### Results for crystals that contain molybdenum: formation energy and bulk modulus

Calculated values of formation energy and bulk modulus are reported here for 10 crystals that contain molybdenum. All calculations used MACE-MPA-0 as implemented in MACE.

\begin{tabular}{lrr}
\hline
crystal & formation energy (eV/atom) & bulk modulus (GPa) \\
\hline
TiMoN (I-4m2) & -0.86 & 201 \\
NbPt4MoSi6 (Pm) & -0.63 & 184 \\
Ti2Mo2CN (I-4m2) & -0.57 & 162 \\
Al2RhMo (P4/mmm) & -0.51 & 155 \\
Mo2AsP (Pmm2) & -0.44 & 213 \\
NbCo3Ir3Mo (Pm) & -0.26 & 283 \\
Mn3MoGe4 (R3) & -0.16 & 103 \\
TiTaMo2 (C2/m) & -0.09 & 214 \\
TiMo (CsCl type) & -0.04 & 127 \\
Co3Ru2Mo (P3m1) & 0.16 & 235 \\
\hline
\end{tabular}

Within this set, bulk modulus does not follow formation energy in any clear way. The formation energy ranges from -0.86 eV/atom for TiMoN to 0.16 eV/atom for Co3Ru2Mo.